**Results for sheets that contain tin: layer spacing and mean nearest-neighbour distance**

The following table covers 19 sheets that contain tin. It shows their calculated layer spacing and mean nearest-neighbour distance, obtained with LDA in CP2K 2026.2.

```
crystal                    form  layer spacing (Å)  mean nearest-neighbour distance (Å)
CuSnO2                 4 layers               4.13                                1.997
SnO2                   5 layers               4.18                                2.081
CdSn3O4                2 layers               4.55                                2.159
SnO                    2 layers               4.69                                2.207
SnPbO2                 4 layers               4.77                                2.233
Sn3PbO4                2 layers               4.77                                2.192
TiSnS4                 2 layers               5.50                                2.430
ZrTiSn2S8              2 layers               5.62                                2.439
PbSnS2                 2 layers               5.64                                2.587
Sn3Se4S2               2 layers               5.78                                2.623
GeSnSe2S2              2 layers               5.85                                2.496
SnSeS                  4 layers               5.85                                2.612
SnSe2                  5 layers               5.89                                2.697
SiSnTe2S2              2 layers               6.26                                2.490
SnS2         parallel, S over S               6.51                                2.550
Si2SnC3                2 layers               9.52                                1.806
SnSb2Te2Se2            2 layers              13.33                                2.906
SnSb2Te4               2 layers              13.59                                3.032
SnBiSbTe4              2 layers              13.63                                3.051
```

Of all the crystals here, SnBiSbTe4 has the largest layer spacing, with 13.63 Å. The smallest layer spacing is found for CuSnO2, with 4.13 Å. Compare the columns for layer spacing and mean nearest-neighbour distance. Where the layer spacing is larger, the mean nearest-neighbour distance is mostly larger too.

Si2SnC3 and ZrTiSn2S8 go against this tendency. Si2SnC3 has the larger layer spacing of the two (9.52 Å and 5.62 Å), but its mean nearest-neighbour distance of 1.806 Å is smaller than that of ZrTiSn2S8, which is 2.439 Å. It helps to look at a subset. Among the crystals, 3 contain antimony. Their mean layer spacing is 13.52 Å, against 5.59 Å for the remaining ones.